For 9 crystals that contain gallium, the band gaps were calculated with LDA in Quantum ESPRESSO and are given in the table. The geometries come from a prior relaxation with PBE. No calculation lies behind the mean atomic mass. The formula fixes it. Band gaps from LDA are usually smaller than measured ones. Whether each of these crystals can be made is not shown by such calculations. Some of them exist only on paper.

```
crystal            mean atomic mass (u)  band gap (eV)
AlGaBiAs (Pmm2)                    95.2            0.0
GaIn2As2P (P3m1)                   80.0            0.0
Ga2InBAs4 (P3m1)                   70.6            0.0
GaCo4Ge3 (Pmc2_1)                  65.4            0.0
LaGaO3 (R-3c)                      51.3            3.2
Mg2AlGaIn2O8 (Pm)                  35.9            2.1
Ga2SiGeO7 (Cm)                     32.0            2.4
AlGaO3 (C2/m)                      28.9            2.9
ScAl2GaN4 (Pm)                     28.1            3.1
```

- Where the mean atomic mass is higher, the band gap is mostly smaller.
- Compare LaGaO3 with Ga2SiGeO7: mean atomic mass 51.3 u against 32.0 u, band gap 3.2 eV against 2.4 eV. The mean atomic mass of LaGaO3 is higher, yet its band gap is larger.
- The 3 crystals that contain arsenic have a mean band gap of 0.0 eV, the others one of 2.3 eV.